**Table of shear modulus, longitudinal speed of sound and elastic constant C11 for crystals that contain gallium**

This table collects our PET-OMat-S results for the shear modulus, longitudinal speed of sound and elastic constant C11 of 15 crystals that contain gallium. We run all calculations in UPET 0.3.1.

| crystal | structure | shear modulus (GPa) | longitudinal speed of sound (km/s) | C11 (GPa) |
|---|---|---|---|---|
| V6GaPb | Pm-3 | 18 | 4.49 | 181 |
| GaPd2 | P-62m | 41 | 4.38 | 209 |
| GaIn2Sb2N | P3m1 | 17 | 3.46 | 65 |
| AlGa5Sb6 | P31m | 28 | 3.99 | 84 |
| LiGa2CuTe4 | I-42m | 18 | 3.46 | 53 |
| GaInBiAs | R3m | 23 | 3.39 | 76 |
| Ga2PbH2 | P-3m1 | 10 | 2.73 | 78 |
| BaGa4Ag3 | P4/mmm | 14 | 3.21 | 86 |
| Ga2AsP | R-3m | 30 | 4.61 | 125 |
| Al4GaHgSe8 | F-43m | 22 | 4.09 | 72 |
| Cr4GaInC2 | P-6m2 | 91 | 6.01 | 248 |
| Ga7InSb8 | F-43m | 27 | 3.76 | 64 |
| LaYGa4Rh6 | P6/mmm | 73 | 5.19 | 225 |
| BaGa4Cu3 | P4/mmm | 22 | 3.62 | 93 |
| Nb8GaNi2Si | P422 | 79 | 5.92 | 267 |

Of all entries, Cr4GaInC2 shows the highest longitudinal speed of sound (6.01 km/s) and Ga2PbH2 the lowest longitudinal speed of sound (2.73 km/s). We see shear modulus and longitudinal speed of sound move together in most rows: a crystal with a higher shear modulus usually has a higher longitudinal speed of sound. Ga7InSb8 and V6GaPb go against this tendency: Ga7InSb8 has the higher shear modulus (27 GPa against 18 GPa), yet its longitudinal speed of sound is lower, 3.76 km/s against 4.49 km/s.